The table below lists the band gap and shear modulus of 6 crystals that contain germanium, calculated with PBE in GPAW. Band gaps from PBE generally fall short of measured band gaps.

| crystal | band gap (eV) | shear modulus (GPa) |
|---|---|---|
| Li9Ge4 (P6_3/mmc) | 0.00 | 25.2 |
| Ge7Pb (Pmm2) | 0.00 | 34.1 |
| NaGe2 (CdI2 type) | 0.00 | 15.2 |
| Ge4TeSe3 (R3m) | 0.33 | 21.3 |
| SiGe (Pmc2_1) | 0.53 | 54.9 |
| GeC3 (P-4m2) | 1.33 | 222.0 |

Ordering the crystals by band gap shows that the shear modulus mostly follows. Those with a larger band gap usually have a higher shear modulus. A counterexample is provided by Ge4TeSe3 and Ge7Pb. The former has the larger band gap, 0.33 eV as opposed to 0.00 eV, but the lower shear modulus, 21.3 GPa as opposed to 34.1 GPa.